Using the unnamed code at the r2SCAN+D3(BJ) level, we calculated the surface energy, mean nearest-neighbour distance and work function of 10 films with (100) faces. The results are tabulated below.

```
crystal,crystal structure,film,surface energy (J/m²),mean nearest-neighbour distance (Å),work function (eV)
Mg3RuC4(100),Immm,3.4 Å,1.446,1.7568,2.8
Cu2PS4(100),I-42m,13.3 Å,0.528,2.1009,6.0
BaCu2As2(100),I4/mmm,8.4 Å,0.880,2.5726,4.2
Sr2Cu3O5(100),Cmmm,5.8 Å,1.240,1.9966,3.8
TiSi2(100),Fddd,9.5 Å,2.602,2.4621,4.0
Hf4N3(100),I4/mmm,11.2 Å,2.010,2.2075,2.8
ZrAl3(100),I4/mmm,4.0 Å,2.032,2.7295,4.0
Sc4InN5(100),C2/m,4.6 Å,3.850,2.0022,3.7
Li2Mg(100),Cmcm,4.9 Å,0.569,3.0082,2.7
IrO2(100),P4_2/mnm,6.8 Å,2.631,1.9428,6.4
```

The work function ranges from 2.7 eV for Li2Mg(100) to 6.4 eV for IrO2(100). Sorting by work function does not bring the mean nearest-neighbour distance into any recognisable order.